## Maximum shift of a host atom and outward shift of the neighbours of aluminium vacancies in crystals that contain aluminium

Calculations with r2SCAN in the unnamed plane-wave code gave maximum shift of a host atom and outward shift of the neighbours for 15 aluminium vacancies in crystals that contain aluminium, as tabulated below.

```
crystal,crystal structure,defect,max. shift of a host atom (Å),mean outward shift of neighbours (Å)
Al,fcc,"Al vacancy, cell of 26 atoms",0.026,-0.03
TaAlCu,Amm2,"Al vacancy (next to 2 Al, 4 Cu and 6 Ta), cell of 35 atoms",0.151,-0.04
AlAs,wurtzite,"Al vacancy, cell of 71 atoms",0.088,-0.05
Ta3Al3N8,Pm,"Al vacancy (site 3 of 3), cell of 41 atoms",0.417,0.24
Al3SbAs2,I-4m2,"Al vacancy (next to 4 As), cell of 53 atoms",0.064,-0.01
YAl2,cubic Laves,"Al vacancy, cell of 47 atoms",0.031,0.00
Al7Ni,C2/m,"Al vacancy (next to 11 Al and 1 Ni), cell of 31 atoms",0.231,-0.04
HfNbAlC,P-3m1,"Al vacancy, cell of 31 atoms",0.092,-0.01
Ti3Al8W,Amm2,"Al vacancy (next to 8 Al, 2 Ti and 2 W), cell of 35 atoms",0.096,-0.02
Al3Cu2,P-3m1,"Al vacancy (6-fold site), cell of 44 atoms",0.073,-0.07
AlInAsP,P3m1,"Al vacancy, cell of 35 atoms",0.537,-0.06
Al7Cu,P2/m,"Al vacancy (site 1 of 5), cell of 31 atoms",0.267,-0.03
AlGaO3,R3c,"Al vacancy, cell of 39 atoms",0.340,0.17
TaAlO4,Pbcn,"Al vacancy, cell of 47 atoms",0.219,0.18
Al4CoCu2Ir,Cmm2,"Al vacancy (site 3 of 3), cell of 31 atoms",0.094,-0.03
```

In this table, outward shift of the neighbours and maximum shift of a host atom show no clear relation.